GPAW was used to calculate band gaps at the WC level for 6 crystals of space group Amm2 that contain selenium, and the table reports the values obtained. Prior to these calculations, all structures were relaxed with r2SCAN. The mean atomic mass follows from the chemical formula and is therefore not an output of the calculations.

\begin{tabular}{lrr}
\hline
crystal & mean atomic mass (u) & band gap (eV) \\
\hline
CdHg3SeS3 & 111 & 0.00 \\
Ta3VSe10 & 99 & 0.24 \\
NaLiTa2Se6 & 87 & 0.92 \\
Zn2Cu4GeSnSe8 & 76 & 0.00 \\
Mg2CdHgSeS3 & 67 & 1.09 \\
Mg3CdSeS3 & 45 & 1.84 \\
\hline
\end{tabular}

On the whole, band gap decreases as mean atomic mass increases. Entries with a higher mean atomic mass mostly show a smaller band gap. Ta3VSe10 and Zn2Cu4GeSnSe8 deviate from this tendency. Ta3VSe10 has the higher mean atomic mass of the two (99 u against 76 u), yet its band gap is larger than that of Zn2Cu4GeSnSe8 (0.24 eV against 0.00 eV).

Measured band gaps are usually larger than those calculated with WC.